For 8 selenium vacancies, I calculated the outward shift of the neighbours, maximum shift of a host atom and gap between filled and empty levels with PBEsol, using the unnamed plane-wave code. The values are collected below.

```
crystal,crystal structure,defect,mean outward shift of neighbours (Å),max. shift of a host atom (Å),gap between filled and empty levels (eV)
Hf3Se2S4,–,"Se vacancy, sheet, cell of 26 atoms",0.295,0.3,0.0
Pt3Se4S2,C2/m,"Se vacancy, cell of 26 atoms",0.017,0.1,0.0
ZrTiSnSe6,–,"Se vacancy (next to 1 Sn and 2 Zr), sheet, cell of 26 atoms",0.403,0.6,0.0
Pb4TeSe3,Cmmm,"Se vacancy (site 2 of 2), cell of 31 atoms",-0.036,0.1,0.2
LuTlSe2,R-3m,"Se vacancy, cell of 27 atoms",0.140,0.4,0.5
Cd5Se2S3,R3m,"Se vacancy (site 1 of 2), cell of 29 atoms",-0.453,0.5,0.9
CdSe,Cmc2_1,"Se vacancy, −0.8% biaxial strain in the (11-20) plane, cell of 31 atoms",-0.338,0.7,1.3
MgZn4Te2Se3,Cm,"Se vacancy (next to 2 Mg and 2 Zn), cell of 29 atoms",-0.399,0.7,1.3
```

As a rule, though not without exceptions, a larger gap between filled and empty levels goes together with a larger maximum shift of a host atom in this table. An exception is the Se vacancy in Pb4TeSe3: its gap between filled and empty levels (0.2 eV) is larger than that of the Se vacancy in ZrTiSnSe6 (0.0 eV), yet its maximum shift of a host atom (0.1 Å) is smaller than that of the Se vacancy in ZrTiSnSe6 (0.6 Å).